We calculated the density, mean nearest-neighbour distance and minimum direct gap of 8 crystals of space group F-43m with PBEsol in VASP, and the table summarizes the results. Keep in mind that the mean atomic mass is taken from the formula and is not an outcome of the calculations.

| crystal | density (g/cm³) | mean nearest-neighbour distance (Å) | mean atomic mass (u) | minimum direct gap (eV) |
|---|---|---|---|---|
| Li6PBrO5 | 2.7 | 1.86 | 17.9 | 5.289 |
| SiGe5N8 | 6.2 | 1.88 | 35.9 | 1.909 |
| HgSO4 | 3.3 | 1.59 | 49.4 | 1.945 |
| NaSrHfBiO6 | 7.1 | 2.21 | 59.4 | 1.717 |
| HfSnO4 | 3.4 | 1.92 | 60.2 | 3.827 |
| Li2AgSb | 5.8 | 2.83 | 60.9 | 0.257 |
| MgSc4CdSe8 | 4.6 | 2.61 | 67.7 | 0.625 |
| TiMnAlPt | 10.1 | 2.59 | 81.2 | 0.243 |

Li2AgSb has the largest mean nearest-neighbour distance in the table (2.83 Å), and HgSO4 the smallest (1.59 Å). Crystals with a larger mean nearest-neighbour distance mostly have a higher mean atomic mass as well, though this is a tendency and not a strict rule. Compare Li2AgSb with TiMnAlPt. Although Li2AgSb has the larger mean nearest-neighbour distance (2.83 Å versus 2.59 Å), its mean atomic mass of 60.9 u is lower than the 81.2 u of TiMnAlPt.